### Calculated minimum direct gaps for crystals that contain indium

This table holds minimum direct gaps for 9 crystals that contain indium. The values come from LAK calculations in VASP 6.6.1. Crystal structures come from a prior relaxation with PBEsol. No calculation enters the mean atomic mass, which follows from the formula.

```
crystal,structure,mean atomic mass (u),minimum direct gap (eV)
GaIn4Sb2P3,Cm,86.5,0.2
Al2GaInSb4,Cm,90.7,1.0
In2O3,Pnma,55.5,1.2
In3AsP2,P3m1,80.2,1.2
InSi2SbO8,I-4m2,35.1,2.1
ZnIn2O4,spinel,51.3,2.2
YGa2InN4,R3m,49.9,2.2
Sc2AlInN4,R3m,36.0,2.3
HfIn2SiO7,Cm,49.8,3.5
```

The minimum direct gap tends to be smaller where the mean atomic mass is higher. Compare HfIn2SiO7 and InSi2SbO8: the mean atomic mass is 49.8 u against 35.1 u, the minimum direct gap 3.5 eV against 2.1 eV, so HfIn2SiO7 combines a higher mean atomic mass with a minimum direct gap that is larger. The minimum direct gap averages 1.1 eV over the 3 crystals that contain antimony and 2.1 eV over all others.